For 9 point defects in crystals that contain gallium, VASP calculations at the PBEsol level give the change in volume per atom and distance to the site's neighbours shown below.

| crystal | crystal structure | defect | change in volume (%) | mean distance to neighbours (Å) |
|---|---|---|---|---|
| Ga4PN3 | P-43m | S-doped, cell of 32 atoms | -0.14 | 2.29 |
| Ga2CdS4 | spinel | 12.5% Sb | 1.41 | 2.59 |
| Ga3SbAs2 | Imm2 | 16.7% Fe | -2.82 | 2.40 |
| Ga3In2Sb4As | Cm | 16.7% Ge | -0.38 | 2.63 |
| Al2GaIn3Sb6 | Cm | 11.1% Cd | -0.50 | 2.76 |
| AlGa2N3 | Cm | 8.33% C | 1.08 | 1.96 |
| Al3Ga3As2PN3 | P31m | Zn-doped, cell of 36 atoms | -0.63 | 2.21 |
| Ga2SbAs | R3m | Al-doped, cell of 28 atoms | 0.05 | 2.56 |
| GaAlP2 | P-4m2 | Hg-doped, cell of 32 atoms | 1.15 | 2.50 |

The distance to the site's neighbours does not follow the change in volume per atom in any clear way. Distance to the site's neighbours ranges from 1.96 Å for AlGa2N3 with 8.33% C to 2.76 Å for Al2GaIn3Sb6 with 11.1% Cd. The 3 entries that contain nitrogen average 2.15 Å in distance to the site's neighbours, against 2.57 Å for all other entries.